**Calculated bulk modulus and Debye temperature for crystals of four elements**

The rows hold 14 crystals of four elements. Their bulk modulus and Debye temperature are calculated values, obtained with SevenNet-l3i5 in SevenNet.

```
crystal              bulk modulus (GPa)  elastic Debye temperature (K)
ZrHf2SnO8 (Cmmm)                 200.63                            490
AlGa6As5P2 (Cm)                   64.66                            313
ZrHfCN (P2/m)                    232.81                            524
ZrHf2TiN4 (P4mm)                 260.45                            517
NiCuAgPd (Cm)                    141.70                            298
Sr2CaHf3O9 (P4/mmm)              166.00                            495
Hf3Ta3C2N (P3)                   195.49                            311
LiSiBSe4 (I-4)                    30.03                            251
LuY2ScO6 (P-6m2)                 145.92                            460
BaSn2PbO6 (P4/mmm)               140.50                            445
NaLiY2Te4 (Cm)                    23.45                            179
Ba2AlSbO6 (P4/mmm)               137.35                            542
HfPbO2F2 (R3m)                    98.17                            288
HfTi2Pb3O9 (P4mm)                 56.71                            244
```

Crystals with a higher Debye temperature tend to have a higher bulk modulus. One exception is Ba2AlSbO6. Its Debye temperature is higher than that of Hf3Ta3C2N, 542 K against 311 K. Yet its bulk modulus is lower, 137.35 GPa against 195.49 GPa. Averaged over the 3 crystals that contain zirconium, the Debye temperature is 510 K. Over all other crystals it is 348 K. Compare AlGa6As5P2 (Debye temperature 313 K, bulk modulus 64.66 GPa) with Hf3Ta3C2N (Debye temperature 311 K, bulk modulus 195.49 GPa). The Debye temperature is nearly equal, the bulk modulus is not. At the top for Debye temperature stands Ba2AlSbO6, with 542 K. At the bottom stands NaLiY2Te4, with 179 K.